Listed here are 7 crystals that contain calcium with their band gaps. The values were calculated with B1WC, using VASP. All structures used here had first been relaxed with HSE06. Mean atomic masses are derived from the formulae, not from the calculations.

\begin{tabular}{lrr}
\hline
crystal & band gap (eV) & mean atomic mass (u) \\
\hline
Ca2GeO4 (I4/mmm) & 4.82 & 30.97 \\
SrCa2Te3 (C2/c) & 2.43 & 91.76 \\
SrCa2Te3 (C2/m) & 2.43 & 91.76 \\
SrCa2Te3 (Immm) & 2.42 & 91.76 \\
Ba2Ca2BiSbS (I4mm) & 1.23 & 102.52 \\
Ca2Pb2BiSbS (I4mm) & 1.16 & 122.48 \\
BaCa2PbBiSbS (I4mm) & 0.96 & 112.50 \\
\hline
\end{tabular}

There is a general tendency for the mean atomic mass to be lower in crystals with a larger band gap. One exception is Ca2Pb2BiSbS: its band gap of 1.16 eV is larger than the 0.96 eV of BaCa2PbBiSbS, but its mean atomic mass, 122.48 u, is higher than that of BaCa2PbBiSbS, 112.50 u. Among the entries, 3 crystals contain sulfur. Their mean band gap is 1.12 eV, while that of the others is 3.03 eV. No crystal in the table exceeds the band gap of Ca2GeO4, which is 4.82 eV, and none falls below that of BaCa2PbBiSbS, which is 0.96 eV.